The table below lists density, volume per atom and band gap for 8 crystals of space group C2, calculated with PBEsol in VASP 6.6.1.

```
crystal	density (g/cm³)	volume per atom (Å³)	band gap (eV)
Co4RuMo3	10.36	12.515	0.000
AgAuSn3	9.28	23.666	0.000
Al2GaInTe2Se2	5.25	25.785	0.000
LuY3Mg2	4.90	27.686	0.000
Ba4Si5Ge3	4.87	25.801	0.000
LiGaAs2O7	4.47	11.423	2.761
Ge3SnO8	4.23	15.206	2.753
Mg3BeGe4P8	3.10	20.773	0.961
```

Volume per atom and band gap tend to move in opposite directions: where volume per atom is larger, band gap is usually smaller. An exception: Mg3BeGe4P8 has a volume per atom of 20.773 Å³ against 12.515 Å³ for Co4RuMo3, so the larger value, but a band gap of 0.961 eV against 0.000 eV, which is larger. The largest volume per atom in the table belongs to LuY3Mg2 at 27.686 Å³, the smallest to LiGaAs2O7 at 11.423 Å³. PBEsol usually gives band gaps that are smaller than those measured.